The following table holds distance to the site's neighbours and change in volume per atom of 19 magnesium-doped crystals, as computed with SevenNet-0 in SevenNet.

```
crystal	crystal structure	defect	mean distance to neighbours (Å)	change in volume (%)
Zn2Co3O8	P6_3mc	Mg-doped, cell of 26 atoms	1.957	-0.353
AlCuO2	P6_3/mmc	Mg-doped, −1% biaxial strain in the (0001) plane, cell of 32 atoms	1.992	0.129
InGaZnO4	R3m	Mg-doped, cell of 49 atoms	2.016	-0.103
Si4Ge3C	P-43m	Mg-doped, cell of 32 atoms	2.123	1.023
LiNbO3	R3c	Mg-doped, cell of 40 atoms	2.125	0.539
Li2TaNbO6	R3	Mg-doped, cell of 40 atoms	2.126	0.681
YAlO3	R32	Mg-doped, cell of 40 atoms	2.164	1.654
ZnCr2S4	spinel	Mg-doped, cell of 28 atoms	2.422	1.266
ZnS	zinc blende	Mg-doped, cell of 32 atoms	2.431	0.845
GaAlP2	P-4m2	Mg-doped, cell of 32 atoms	2.503	1.377
Al2GaInAsP3	Cm	Mg-doped, cell of 48 atoms	2.519	0.822
SiGe	P-6m2	Mg-doped, cell of 32 atoms	2.594	1.804
Cd6Se5S	R3	Mg-doped, cell of 24 atoms	2.603	-0.879
Al2In3As5	Imm2	Mg-doped, cell of 30 atoms	2.609	-0.406
LiGaSe2	I-42d	Mg-doped, cell of 32 atoms	2.610	0.978
InAs	zinc blende	Mg-doped, cell of 32 atoms	2.631	-0.620
AlGaInSb3	Cm	Mg-doped, cell of 24 atoms	2.818	-0.781
AgPtBi2	P-3m1	Mg-doped, cell of 36 atoms	2.853	-1.011
Li6BiSb	R-3m	Mg-doped, −0.5% biaxial strain in the (0001) plane, cell of 32 atoms	3.077	0.873
```

The distance to the site's neighbours does not follow the change in volume per atom in any clear way here.